# Calculated ionisation energy and band gap of films with (110) faces

The table lists the ionisation energy and band gap of 11 films with (110) faces, calculated with r2SCAN+D4 in the unnamed code.

\begin{tabular}{lrrrr}
\hline
crystal & crystal structure & film & ionisation energy (eV) & band gap (eV) \\
\hline
CdSiBi2(110) & I-42d & 11.5 Å & 4.408 & 0.27 \\
MgO(110) & rock salt & 10.5 Å & 4.812 & 2.70 \\
Cs5I2Cl3(110) & – & 14 Å, I at the surface & 5.307 & 3.84 \\
BeTe(110) & zinc blende & 9.9 Å & 5.515 & 1.98 \\
CdTe(110) & zinc blende & 14.0 Å & 5.526 & 1.67 \\
CsCl(110) & – & 14 Å, Cl at the surface & 5.665 & 5.18 \\
BP(110) & zinc blende & 9.6 Å & 5.770 & 0.73 \\
Cd2SeS(110) & I-42d & 8.4 Å & 6.120 & 1.94 \\
AgGaS2(110) & I-42d & 6.1 Å & 6.167 & 2.37 \\
Ag2O3(110) & Fdd2 & 16.2 Å & 6.338 & 0.27 \\
MgF2(110) & rutile & 13.1 Å & 9.374 & 6.97 \\
\hline
\end{tabular}

Across this table, band gap and ionisation energy are not clearly related.